# The density, minimum direct gap, mean nearest-neighbour distance and effective electron mass of crystals that contain zirconium from calculation

For each of 7 crystals that contain zirconium, we calculated the density, minimum direct gap, mean nearest-neighbour distance and effective electron mass with LDA, using Quantum ESPRESSO, and the results are collected in the table below.

\begin{tabular}{lrrrrr}
\hline
crystal & structure & density (g/cm³) & minimum direct gap (eV) & mean nearest-neighbour distance (Å) & electron mass (mₑ) \\
\hline
ZrSiSe4 & I4\_1/amd & 5.1 & 0.922 & 2.337 & 0.233 \\
ZrPtGe & half-Heusler & 10.6 & 1.876 & 2.636 & 1.123 \\
Ba2ZrPbO6 & I4/m & 7.6 & 2.443 & 2.215 & 0.379 \\
ZrHfPb2O6 & Pmm2 & 9.3 & 2.492 & 2.116 & 0.320 \\
Zr3HfO8 & P4/mmm & 7.6 & 3.398 & 2.172 & 0.773 \\
BaSrZr2O6 & Amm2 & 5.9 & 3.494 & 2.184 & 0.538 \\
ZrGeO4 & I-4m2 & 5.2 & 3.544 & 1.916 & 0.602 \\
\hline
\end{tabular}

If you sort the table by minimum direct gap, you will find that a larger minimum direct gap generally means a smaller mean nearest-neighbour distance. Not every pair follows this pattern. Compare BaSrZr2O6 and ZrHfPb2O6: BaSrZr2O6 has the larger minimum direct gap, 3.494 eV to 2.492 eV, and still its mean nearest-neighbour distance, 2.184 Å, is larger than the 2.116 Å of ZrHfPb2O6.